Minimum direct gap, volume per atom and effective electron mass across a set of crystals of space group R3m

We start from 10 crystals of space group R3m. For each of them the table gives the minimum direct gap, volume per atom and effective electron mass, calculated at the r2SCAN level with the unnamed code.

| crystal | minimum direct gap (eV) | volume per atom (Å³) | electron mass (mₑ) |
|---|---|---|---|
| TiZnSeC | 1.1 | 17.736 | 0.960 |
| Al4CdAs4Te | 1.3 | 24.869 | 0.343 |
| AlIn4Sb5 | 0.3 | 34.007 | 0.023 |
| ZrHf2SiO8 | 2.9 | 10.125 | 1.344 |
| Be3HgTe2S2 | 1.2 | 21.302 | 0.243 |
| Al2GaInBN5 | 1.5 | 10.711 | 0.303 |
| RbLiTaNbO6 | 3.0 | 12.915 | 0.873 |
| Sc3ZnGaCdO8 | 3.3 | 12.060 | 0.339 |
| ScZnAsSe | 2.1 | 25.660 | 0.204 |
| Mg2TeSe | 2.4 | 29.885 | 0.220 |

Crystals with a larger volume per atom mostly have a smaller effective electron mass, although this is a tendency rather than a strict rule. The tendency does not hold for TiZnSeC and Al2GaInBN5. The volume per atom of TiZnSeC is larger, 17.736 Å³ against 10.711 Å³, but its effective electron mass, 0.960 mₑ, is larger than that of Al2GaInBN5, 0.303 mₑ. If we take only the 3 crystals that contain oxygen, we find a mean effective electron mass of 0.852 mₑ, compared with 0.328 mₑ for all others.